A table of mean nearest-neighbour distance, density and formation energy for crystals that contain boron

For this exercise we take 20 crystals that contain boron and tabulate their mean nearest-neighbour distance, density and formation energy, values that were calculated with PBEsol using SIESTA. Note that the column for the mean atomic mass comes from the formula alone and not from the calculations.

| crystal | mean nearest-neighbour distance (Å) | mean atomic mass (u) | density (g/cm³) | formation energy (eV/atom) |
|---|---|---|---|---|
| In4B2Sb3As3 (C2) | 2.355 | 89.2 | 5.9 | 0.079 |
| In3B2As5 (R3m) | 2.340 | 74.1 | 5.5 | 0.190 |
| Hf2Nb4B3C2 (C2) | 2.222 | 71.4 | 9.1 | -0.684 |
| In2BAsP2 (I-4m2) | 2.348 | 62.9 | 4.9 | 0.080 |
| In3BP4 (Pmmm) | 2.551 | 59.9 | 5.2 | 0.421 |
| La4B2O5 (C2/m) | 1.943 | 59.8 | 7.0 | -2.491 |
| La4B2N2O3 (Cm) | 1.942 | 59.4 | 6.9 | -2.223 |
| La4B2N3O2 (Cm) | 1.941 | 59.2 | 6.8 | -2.000 |
| CuBSe2 (I-42d) | 2.163 | 58.1 | 5.7 | -0.104 |
| Rb3Ta3B2O12 (P-62m) | 1.855 | 50.6 | 6.3 | -2.792 |
| RbK2Ta3B2O12 (Amm2) | 1.848 | 46.0 | 5.8 | -2.795 |
| Co4B3 (C2/c) | 1.950 | 38.3 | 7.9 | -0.368 |
| AlBAsN (R3m) | 1.798 | 31.7 | 4.2 | -0.717 |
| AlGaB3P3N2 (Cm) | 1.786 | 25.0 | 3.4 | -0.388 |
| Al2B3P4N (Cm) | 1.871 | 22.4 | 2.4 | -0.202 |
| Al2B3P3N2 (Cm) | 1.782 | 20.7 | 2.9 | -0.521 |
| Al2B4P3N3 (Cm) | 1.657 | 19.3 | 2.5 | -0.414 |
| Al2B2PN3 (Pm) | 1.739 | 18.6 | 3.2 | -0.760 |
| Na2AlBC2 (P-6m2) | 2.134 | 18.0 | 2.4 | 0.395 |
| AlBN2 (R3m) | 1.648 | 16.5 | 3.3 | -1.270 |

The crystals In4B2Sb3As3 and RbK2Ta3B2O12 have nearly the same density, 5.9 g/cm³ and 5.8 g/cm³, yet their mean atomic mass differs clearly: 89.2 u against 46.0 u. If we order the crystals by density, the mean atomic mass mostly increases along the list, so a higher density tends to come with a higher mean atomic mass. A case that runs against it is Co4B3, whose density of 7.9 g/cm³ exceeds the 5.5 g/cm³ of In3B2As5, while its mean atomic mass of 38.3 u is lower than the value for In3B2As5, 74.1 u. The heavier atoms of In3B2As5 would by themselves raise its density, yet In3B2As5 is still less dense than Co4B3. What makes the difference is that each of its atoms takes up more room, 22.4 Å³ against 8.1 Å³, and since density is mean atomic mass divided by volume per atom, this is enough to reverse the order. We find another departure from the pattern in Rb3Ta3B2O12 and In2BAsP2. With 6.3 g/cm³, the density of Rb3Ta3B2O12 is higher than the 4.9 g/cm³ of In2BAsP2, and yet the mean atomic mass of Rb3Ta3B2O12, 50.6 u, is lower than that of In2BAsP2, 62.9 u. Why is In2BAsP2 less dense than Rb3Ta3B2O12 when its atoms are heavier? The answer is the room those atoms take up. With a volume per atom of 21.3 Å³, against 13.3 Å³ for Rb3Ta3B2O12, the denominator in mean atomic mass over volume per atom grows by more than the numerator, and the density of In2BAsP2 comes out lower.